Here we have 10 crystals of space group Pm. Their band gap and volume per atom were computed with TPSS, using VASP 6.6.1.

```
crystal,band gap (eV),volume per atom (Å³)
MgZnCd8Se10,0.86,28.72
Al2In2BiAs3,0.00,28.32
Al2In2SbAs3,0.47,27.66
Cu2AgAu3Sn2,0.00,17.44
HfTiSiGe,0.00,16.47
Cu2AgAuPd2Sn2,0.00,16.29
ZrTi2NiSi4,0.00,15.20
CoPtIr2Si4,0.00,13.79
TiSn2Pb3O9,1.90,13.46
Ga5InN6,0.86,12.29
```

The band gap and the volume per atom appear to vary independently across this table. For the volume per atom, the extremes are MgZnCd8Se10 (28.72 Å³) and Ga5InN6 (12.29 Å³).